For 11 crystals that contain oxygen I calculated the mean nearest-neighbour distance and density with MACE-MPA-0, using MACE, and collected the results in the table below. Only the mean atomic mass is not a result of the calculations, since it is just the formula weight divided by the number of atoms.

```
crystal              mean atomic mass (u)  mean nearest-neighbour distance (Å)  density (g/cm³)
Sr2ZrPbO6 (Fm-3m)                      57                                 2.27            6.224
HfTi2Pb3O9 (P4/mmm)                    69                                 2.15            8.712
Zn2Cd3SnO6 (P3m1)                      57                                 2.12            6.042
Na3CuO2 (R-3c)                         27                                 2.10            2.997
LaZn2SbO6 (R-3)                        49                                 2.06            5.790
CaYAlO4 (I4mm)                         31                                 2.00            4.541
Mg3Zn2GeO6 (P3m1)                      31                                 2.00            3.983
LuAlFeO4 (R3m)                         46                                 1.97            6.248
HfTiSiGeO8 (I-4m2)                     38                                 1.76            5.773
ZrSi3O8 (Pm)                           25                                 1.70            2.948
CO2 (C2)                               15                                 1.40            2.520
```

- If you sort by density, HfTi2Pb3O9 comes out on top with 8.712 g/cm³ and CO2 at the bottom with 2.520 g/cm³.
- Looking down the columns, crystals with a higher density usually also show a higher mean atomic mass.
- For LuAlFeO4 and Zn2Cd3SnO6, the density is 6.248 g/cm³ and 6.042 g/cm³, and the mean atomic mass is 46 u and 57 u. Here the crystal with the higher density has the lower mean atomic mass, against the tendency.
- Zn2Cd3SnO6 is less dense than LuAlFeO4 despite having heavier atoms. With a volume per atom of 15.636 Å³ against 12.218 Å³, the extra room explains the difference.